We calculated the effective electron mass, effective hole mass and band gap for 11 crystals of space group P3m1 with optB88-vdW in CP2K 2026.2. The results are given in the table. All crystal structures had been relaxed beforehand with PBE. We obtained the mean atomic mass from the formula of each crystal, not from the calculations.

| crystal | mean atomic mass (u) | electron mass (mₑ) | hole mass (mₑ) | band gap (eV) |
|---|---|---|---|---|
| CdPbTe2 | 143.70 | 0.2 | 0.685 | 0.338 |
| MgCdTe2 | 97.98 | 0.1 | 0.275 | 0.903 |
| Cd4SeS3 | 78.10 | 0.1 | 0.285 | 0.628 |
| Zn4Cd4SeS7 | 63.41 | 0.1 | 0.401 | 1.032 |
| Al6Sb2As3P | 55.10 | 0.1 | 0.272 | 0.409 |
| GaInBN3 | 39.56 | 0.2 | 0.383 | 0.766 |
| HfSi4C5 | 35.09 | 0.8 | 0.727 | 1.145 |
| Si4SnC5 | 29.11 | 0.4 | 0.607 | 1.199 |
| ScGaBN3 | 27.92 | 0.3 | 0.639 | 2.344 |
| AlGaBN3 | 24.92 | 0.4 | 0.628 | 3.137 |
| Si4GeC5 | 24.50 | 0.4 | 0.564 | 2.147 |

The table showed a tendency for the band gap to be smaller in crystals whose mean atomic mass was higher. Comparing MgCdTe2 with Al6Sb2As3P gave a counterexample. The mean atomic mass of MgCdTe2, 97.98 u, was higher than that of Al6Sb2As3P, 55.10 u, whereas its band gap, 0.903 eV, was larger than the 0.409 eV found for Al6Sb2As3P. Of all entries, AlGaBN3 had the largest band gap (3.137 eV) and CdPbTe2 the smallest band gap (0.338 eV). For the 3 entries that contain gallium, the mean band gap came to 2.082 eV, whereas the other entries gave 0.975 eV.